# Selenium-doped crystals and their gap between filled and empty levels and distance to the site's neighbours

For 6 selenium-doped crystals, the gap between filled and empty levels and distance to the site's neighbours given below were obtained from PBE calculations carried out in SIESTA.

| crystal | crystal structure | defect | gap between filled and empty levels (eV) | mean distance to neighbours (Å) |
|---|---|---|---|---|
| ZnS | R3m | Se-doped, cell of 32 atoms | 2.10 | 2.468 |
| Li3ClO | Pm-3m | Se-doped, cell of 40 atoms | 0.00 | 2.754 |
| HgTe | P3_121 | Se-doped, cell of 24 atoms | 0.26 | 2.853 |
| Na2Te | Pnma | Se-doped, cell of 24 atoms | 1.60 | 3.183 |
| BaAgAs | P6_3/mmc | Se-doped, cell of 24 atoms | 0.00 | 2.853 |
| NaLiCl2O8 | Amm2 | Se-doped, cell of 24 atoms | 0.00 | 1.710 |

Distance to the site's neighbours and gap between filled and empty levels do not appear to be related in any clear way here.